Outward shift of the neighbours and maximum gap near the Fermi level across point defects in crystals that contain oxygen

This entry covers 10 point defects in crystals that contain oxygen. Their outward shift of the neighbours and maximum gap near the Fermi level come from PBEsol calculations run in Quantum ESPRESSO.

\begin{tabular}{lrrrr}
\hline
crystal & crystal structure & defect & mean outward shift of neighbours (Å) & max. gap near the Fermi level (eV) \\
\hline
V2O5 & Pmmn & V vacancy, cell of 27 atoms & -0.3 & 0.43 \\
MnO & R-3m & Mn vacancy, cell of 27 atoms & 0.3 & 0.72 \\
Ta3NbO10 & Amm2 & Ta vacancy (site 2 of 3), cell of 27 atoms & -0.1 & 1.14 \\
Mg3ZnO4 & Pm-3m & O vacancy (next to 6 Mg), cell of 31 atoms & 0.0 & 1.44 \\
ZnCdSn2O6 & R3 & Zn vacancy, cell of 39 atoms & 0.1 & 1.45 \\
AlGa2InO6 & Cm & O vacancy (next to 1 Al and 2 Ga), cell of 29 atoms & 0.0 & 1.71 \\
ZrTi2GeO8 & Pm & O vacancy (site 4 of 8), cell of 23 atoms & 0.1 & 2.07 \\
HfTiO4 & I-4m2 & Hf vacancy, cell of 29 atoms & 0.2 & 2.17 \\
ZnBe3O4 & I-42m & Be vacancy (site 2 of 2), +0.5\% biaxial strain in the (001) plane, cell of 39 atoms & 0.3 & 4.31 \\
LaP3O9 & C222\_1 & O vacancy (site 1 of 5), cell of 25 atoms & -0.3 & 4.66 \\
\hline
\end{tabular}

The largest maximum gap near the Fermi level belongs to the O vacancy in LaP3O9, and the smallest to the V vacancy in V2O5. In this table, the maximum gap near the Fermi level and the outward shift of the neighbours show no clear relation.